Calculated values of distance to the site's neighbours, substitution energy and change in volume per atom for 9 silicon-doped crystals follow. All runs used PET-MAD-S 1.6 in UPET.

```
crystal,crystal structure,defect,mean distance to neighbours (Å),substitution energy (eV),change in volume (%)
Ti4AlGeC2,P-6m2,"Si-doped, cell of 32 atoms",2.891,0.1,-0.43
Ga2SbAs,R3m,"Si-doped, cell of 28 atoms",2.423,0.9,-0.62
Al3Ga4As7,Cm,"Si-doped, cell of 28 atoms",2.403,1.2,-0.41
Y2Pt2BiSb,R3m,"Si-doped, cell of 24 atoms",2.687,0.9,-1.22
Nb3Al,Pm-3n,"Si-doped, cell of 32 atoms",2.859,-0.8,-0.58
Ga4In2Sb3P3,Pmm2,"Si-doped, cell of 24 atoms",2.575,0.9,-0.25
GaAlAs2,Cm,"Si-doped, cell of 32 atoms",2.398,1.6,-0.05
GaP,zinc blende,"Si-doped, cell of 32 atoms",2.349,1.6,0.74
Nb5C2N3,P-6m2,"Si-doped, cell of 40 atoms",2.400,2.6,2.37
```

Where the distance to the site's neighbours is larger, the substitution energy is mostly lower. Si-doped Nb5C2N3 runs against this: its distance to the site's neighbours is larger than that of Si-doped GaP (2.400 Å against 2.349 Å), but its substitution energy is higher (2.6 eV against 1.6 eV). The substitution energy of Si-doped Al3Ga4As7 is 1.2 eV, that of Si-doped Nb5C2N3 2.6 eV, although their distance to the site's neighbours is nearly the same (2.403 Å against 2.400 Å). Each defect is neutral, and its energy assumes that atoms are exchanged with the pure elements.